For 10 films with (110) faces that contain tungsten we computed the work function and density of states near the Fermi level with r2SCAN in GPAW 26.7.0, and the results are collected in the table. We did not relax the structures with the same method. They had been relaxed with PBEsol before these calculations.

| crystal | crystal structure | film | work function (eV) | DOS within 0.2 eV of the Fermi level (states/eV per atom) |
|---|---|---|---|---|
| Nb3WC4(110) | – | 13 Å, W at the surface | 4.7 | 0.358 |
| WSi2(110) | I4/mmm | 13.6 Å | 4.2 | 0.386 |
| WMoSi2Ge2(110) | C2/m | 9.0 Å | 5.0 | 0.454 |
| WSiGe(110) | I4mm | 11.5 Å | 4.3 | 0.551 |
| TaW(110) | – | 9 Å, Ta at the surface | 4.8 | 0.568 |
| AgW2(110) | – | 13 Å, Ag at the surface | 4.5 | 0.596 |
| Nb2WMo2(110) | C2/m | 8.5 Å | 4.2 | 0.763 |
| W(110) | bcc | 6.7 Å | 4.9 | 0.780 |
| TiW4(110) | C2/m | 8.4 Å | 4.4 | 0.788 |
| HfW(110) | CsCl type | 7.0 Å | 4.7 | 1.289 |

In the density of states near the Fermi level column the two ends are HfW(110) and Nb3WC4(110): HfW(110) has the highest density of states near the Fermi level with 1.289 states/eV per atom, and Nb3WC4(110) the lowest density of states near the Fermi level with 0.358 states/eV per atom. For this set of crystals there is no obvious connection between the density of states near the Fermi level and the work function. The 3 crystals that contain silicon have a mean density of states near the Fermi level of 0.464 states/eV per atom, the others one of 0.735 states/eV per atom.